Table of bulk modulus and electronic permittivity for crystals that contain gallium

Each row holds one of 11 crystals that contain gallium. The columns give bulk modulus and electronic permittivity. The values come from calculations with PBEsol in the unnamed code.

| crystal | structure | bulk modulus (GPa) | electronic relative permittivity |
|---|---|---|---|
| Al5GaN6 | P31m | 198.9 | 4.76 |
| YScGaN3 | P3m1 | 195.0 | 9.78 |
| AlGa2N3 | Cmc2_1 | 193.0 | 5.38 |
| AlGaCu2O4 | P2/m | 174.6 | 5.87 |
| AlGa2Cu3O6 | C2/m | 172.1 | 5.93 |
| GaAlN2 | R3m | 153.2 | 5.23 |
| Al4GaP5 | R3m | 86.5 | 8.74 |
| Al2Ga4As3P3 | P1 | 77.6 | 10.81 |
| LiGaSe2 | I-42d | 38.6 | 6.00 |
| MgGa2Se4 | I-4 | 35.6 | 6.85 |
| Rb4NbGaF12 | P-3m1 | 13.9 | 2.16 |

Of the crystals in the table, Al5GaN6 has the highest bulk modulus, at 198.9 GPa. The lowest bulk modulus belongs to Rb4NbGaF12, at 13.9 GPa. No clear link between the bulk modulus and the electronic permittivity appears in these data. In the table, 4 crystals contain nitrogen. Their mean bulk modulus is 185.0 GPa, against 85.6 GPa for the rest.